## Point defects in crystals that contain lithium: calculated distance to the site's neighbours and change in volume per atom

This memo reports the distance to the site's neighbours and change in volume per atom of 8 point defects in crystals that contain lithium. All values were calculated with CHGNet 0.3.0 using the chgnet package.

```
crystal     crystal structure                                                               defect  mean distance to neighbours (Å)  change in volume (%)
Li2CuO2                  Immm                                                                10% F                           2.0585                 1.235
LiH                    I4/mmm    Mg-doped, −1% biaxial strain in the (001) plane, cell of 54 atoms                           2.0007                 0.675
LiNbO3                    R3c                                                               25% Te                           2.0919                 0.910
Li3Al2GaO6               C2/m                                           Hg-doped, cell of 36 atoms                           2.2222                 5.546
LiCl                     Immm  Cd-doped, +1.5% biaxial strain in the (110) plane, cell of 54 atoms                           2.6217                 1.467
Li2TaSbO6                  R3                                           Hf-doped, cell of 40 atoms                           2.0746                 1.120
LiCrRu2               Heusler                                           Ir-doped, cell of 32 atoms                           2.5523                −0.012
LiCu2P2                I4/mmm                                                                10% S                           2.4042                 0.785
```

At 2.6217 Å, the distance to the site's neighbours of Cd-doped LiCl is the largest in this set. That of Mg-doped LiH, at 2.0007 Å, is the smallest. The change in volume per atom and the distance to the site's neighbours of these crystals do not appear to be related in any clear way. Separating the 4 crystals that contain oxygen from the rest gives mean distances to the site's neighbours of 2.1118 Å and 2.3947 Å, respectively.